**Computed maximum zone-centre phonon frequency without LO shift and elastic constant C13 for crystals that contain lithium**

Calculations with MACE-MPA-0, carried out in MACE 0.3.16, provided the maximum zone-centre phonon frequency without LO shift and elastic constant C13 of the 10 crystals that contain lithium given in the table.

| crystal | structure | max. phonon at Γ, no LO shift (cm⁻¹) | C13 (GPa) |
|---|---|---|---|
| Li6SeC | P-6m2 | 524 | 7.8 |
| Li6I3N | P-3m1 | 654 | 12.3 |
| LiSbTe2 | R-3m | 197 | 16.2 |
| Li2NbAsO6 | R3 | 689 | 16.2 |
| Li4AlAgAu2 | R-3m | 400 | 20.3 |
| Na2Li2SO | R-3m | 400 | 28.3 |
| Li2Ta3MnO8 | R3m | 705 | 49.9 |
| SrLi3AuSb2 | R3m | 368 | 19.4 |
| LiGaNiCl6 | P-31c | 293 | 29.0 |
| LiAgO | P6_3/mmc | 611 | 60.6 |

A systematic dependence of the elastic constant C13 on the maximum zone-centre phonon frequency without LO shift cannot be identified from these data. The 4 crystals that contain oxygen have a mean maximum zone-centre phonon frequency without LO shift of 601 cm⁻¹, whereas the mean for the remaining crystals is 406 cm⁻¹.

From calculations of this kind it is not apparent whether all of these crystals can be made. Some of them exist only on paper.